Films with (001) faces: ionisation energy and minimum direct gap

We calculate the ionisation energy and minimum direct gap of 16 films with (001) faces with HSE06 in VASP and collect the values in the table below. We take the crystal structures from an earlier relaxation with PBEsol.

| crystal | crystal structure | film | ionisation energy (eV) | minimum direct gap (eV) |
|---|---|---|---|---|
| SiGe2Cl(001) | – | 10 Å, H-capped, Cl at the surface | 6.269 | 1.472 |
| Ge3Sn3S4O8(001) | – | 8 Å, S at the surface | 6.939 | 1.670 |
| ScNbO4(001) | P2/c | 10.1 Å | 7.787 | 4.600 |
| CdAs(001) | Pbca | 8.0 Å | 5.029 | 1.490 |
| CaTiO3(001) | Pnma | 5.3 Å | 7.050 | 4.692 |
| KCl(001) | rock salt | 15.6 Å | 7.215 | 6.247 |
| SiO2(001) | P4_32_12 | 5.3 Å | 9.148 | 4.998 |
| CaO(001) | – | 14 Å, Ca at the surface | 5.052 | 3.971 |
| SiGeSn(001) | C2/m | 16.0 Å, H-capped | 4.920 | 1.399 |
| InI(001) | Cmcm | 11.7 Å | 5.397 | 1.978 |
| RbBr(001) | – | 10 Å, Rb at the surface | 6.690 | 5.424 |
| NaAsHF5(001) | – | 8 Å, H at the surface | 9.535 | 7.668 |
| TiO2(001) | – | 7 Å, O at the surface | 7.137 | 3.274 |
| YNbO4(001) | P2/c | 13.1 Å | 8.264 | 5.108 |
| CdS(001) | rock salt | 10.8 Å | 5.696 | 2.630 |
| AlN(001) | rock salt | 12.2 Å | 5.563 | 4.324 |

SiGeSn(001) shows the smallest minimum direct gap, 1.399 eV, and NaAsHF5(001) the largest, 7.668 eV. Crystals with a larger minimum direct gap mostly have a higher ionisation energy as well. CaO(001) breaks the pattern relative to SiGe2Cl(001). Its minimum direct gap is larger (3.971 eV against 1.472 eV), and still its ionisation energy is lower (5.052 eV against 6.269 eV). The tendency fails again for RbBr(001) against ScNbO4(001). With 5.424 eV, RbBr(001) has a larger minimum direct gap than ScNbO4(001) with 4.600 eV, while its ionisation energy, 6.690 eV, is lower than the 7.787 eV of ScNbO4(001). Averaged over the 3 crystals that contain germanium, the minimum direct gap is 1.514 eV. The remaining crystals average 4.339 eV.